The maximum shift of a host atom, defect formation energy and density of states near the Fermi level of 8 point defects in crystals that contain oxygen were calculated with PBE, using VASP, and are collected in the table.

| crystal | crystal structure | defect | max. shift of a host atom (Å) | defect formation energy (eV) | DOS within 0.4 eV of the Fermi level (states/eV per atom) |
|---|---|---|---|---|---|
| Bi2TeO2 | I4/mmm | Te interstitial, cell of 26 atoms | 0.80 | 3.24 | 0.057 |
| LiInMo3O8 | P3m1 | O vacancy (next to 1 In and 2 Mo), cell of 25 atoms | 0.38 | 5.13 | 0.103 |
| InCu3O2 | R-3m | O interstitial, cell of 25 atoms | 0.99 | −0.86 | 0.211 |
| Sc2CO | P-6m2 | Sc vacancy (next to 2 C and 3 O), cell of 31 atoms | 0.25 | 5.16 | 0.322 |
| TiIrO4 | Cmmm | O vacancy (next to 2 Ir and 1 Ti), cell of 23 atoms | 0.09 | 3.45 | 0.447 |
| Ir3RuO8 | Cmmm | O vacancy (site 1 of 3), cell of 23 atoms | 0.20 | 3.25 | 0.494 |
| IrRu3O8 | C2/m | O vacancy (site 3 of 3), cell of 23 atoms | 0.12 | 3.59 | 0.637 |
| Ru3WO8 | P2/m | O vacancy (site 2 of 4), cell of 23 atoms | 0.15 | 3.48 | 0.669 |

Crystals with a larger maximum shift of a host atom tend to have a lower density of states near the Fermi level. The O vacancy in Ru3WO8 and the O vacancy in TiIrO4 depart from this tendency. The O vacancy in Ru3WO8 has the larger maximum shift of a host atom (0.15 Å against 0.09 Å), yet its density of states near the Fermi level (0.669 states/eV per atom) is higher than that of the O vacancy in TiIrO4 (0.447 states/eV per atom). A mean maximum shift of a host atom of 0.14 Å is found for the 3 crystals that contain iridium, against 0.51 Å for the rest. The energies given are for neutral defects, where atoms are exchanged with the pure elements.